**Crystals of space group R3 that contain oxygen, calculated band gap and effective electron mass**

This table holds calculated band gap and effective electron mass for 17 crystals of space group R3 that contain oxygen. The method was PBE, and the program was CP2K. The input structures had been relaxed with PBEsol first. Mean atomic mass is a property of the formula, not an output of the calculations.

```
crystal        band gap (eV)  mean atomic mass (u)  electron mass (mₑ)
LiHf2BiO6               3.13                    67                 0.6
TaNbAg2O6               1.68                    59                 0.6
KLiBi2O6                0.33                    56                 0.9
MgHf2ZnO6               4.60                    54                 0.4
LiHfTiBiO6              2.66                    54                 0.9
GaIn3O6                 1.35                    51                 0.2
Na2TaNbO6               2.64                    42                 0.6
Li4TaNb2BiO12           2.02                    40                 2.3
ScAlIn2O6               2.88                    40                 0.3
YAlGaInO6               3.02                    40                 0.3
Li2BiAsO6               1.77                    39                 0.5
Y2Al3GaIn2O12           3.22                    38                 0.4
Li2BiPO6                1.61                    35                 0.6
TiWH2O6                 1.92                    33                 0.7
Mn3SO6                  0.59                    29                 0.4
Sc3AlO6                 4.42                    26                 2.4
MgZnSi2O6               4.64                    24                 0.4
```

Top of the range in band gap: MgZnSi2O6, 4.64 eV. Bottom: KLiBi2O6, 0.33 eV. Sorting by band gap does not sort the mean atomic mass in any clear way. The band gap hardly separates MgHf2ZnO6 (4.60 eV) from MgZnSi2O6 (4.64 eV). The mean atomic mass does, at 54 u and 24 u.